# Crystals of space group Ia-3 compared by volume per atom and formation energy

For 11 crystals of space group Ia-3 we calculated the volume per atom and formation energy with MACE-MPA-0, using MACE. The results are collected in the table below. The mean atomic mass is listed for reference only. It is taken from the formula and was not calculated.

```
crystal,volume per atom (Å³),formation energy (eV/atom),mean atomic mass (u)
Ga2O3,10.303,-1.9895,37.5
Be3P2,13.172,-0.2547,17.8
Y2O3,15.329,-3.7132,45.2
Gd2O3,15.976,-3.6406,72.5
La2O3,18.513,-3.6264,65.2
Zn3P2,18.910,-0.1757,51.6
Zn3As2,21.377,-0.1260,69.2
Cd3P2,24.501,-0.0520,79.8
Hg3P2,25.426,0.2532,132.7
Cd3As2,27.125,-0.0820,97.4
In2Se3,27.483,-0.4500,93.3
```

The largest volume per atom in the table belongs to In2Se3, and the smallest volume per atom belongs to Ga2O3. Sorting by mean atomic mass and by volume per atom gives broadly similar orders, since crystals with a higher mean atomic mass tend to have a larger volume per atom. A counterexample: Gd2O3 (mean atomic mass 72.5 u, volume per atom 15.976 Å³) and Zn3P2 (mean atomic mass 51.6 u, volume per atom 18.910 Å³). The mean atomic mass of Gd2O3 is higher, yet its volume per atom is smaller. A second exception is Hg3P2, which has a higher mean atomic mass than In2Se3 (132.7 u against 93.3 u), yet its volume per atom is smaller than that of In2Se3 (25.426 Å³ against 27.483 Å³). The mean volume per atom is 15.030 Å³ among the 4 crystals that contain oxygen and 22.571 Å³ among those that do not.